## Table of formation energy, density and volume per atom for crystals that contain iodine

The following table contains the formation energy, density and volume per atom of 9 crystals that contain iodine. These values were obtained by calculation with PET-OMAD-S+D3(BJ), run in UPET.

| crystal | structure | formation energy (eV/atom) | density (g/cm³) | volume per atom (Å³) |
|---|---|---|---|---|
| Cd2PI | P3m1 | −0.2303 | 5.408 | 29.38 |
| CsPbIBr2 | Amm2 | −1.4023 | 5.003 | 41.61 |
| K2ICl | C2/m | −1.9153 | 2.941 | 33.96 |
| K4I2BrCl | P2_1/m | −1.8908 | 3.111 | 35.06 |
| Sr2IBr3 | P-6m2 | −2.0718 | 3.279 | 45.73 |
| MgCdPI | P3m1 | −0.4656 | 4.249 | 28.78 |
| K4I2BrCl | Cm | −1.8906 | 3.112 | 35.05 |
| Zn2IN | P3m1 | −0.0991 | 6.103 | 18.48 |
| K2IBr | C2/m | −1.8663 | 3.267 | 36.22 |

The volume per atom ranged from 18.48 Å³ for Zn2IN to 45.73 Å³ for Sr2IBr3. The volume per atom and the formation energy generally moved in opposite directions: a larger volume per atom mostly went with a lower formation energy. One exception was CsPbIBr2, whose volume per atom of 41.61 Å³ was larger than the 33.96 Å³ of K2ICl, while its formation energy, −1.4023 eV/atom, was higher than that of K2ICl, −1.9153 eV/atom. The 5 crystals that contain bromine had a mean volume per atom of 38.73 Å³, compared with 27.65 Å³ for the others.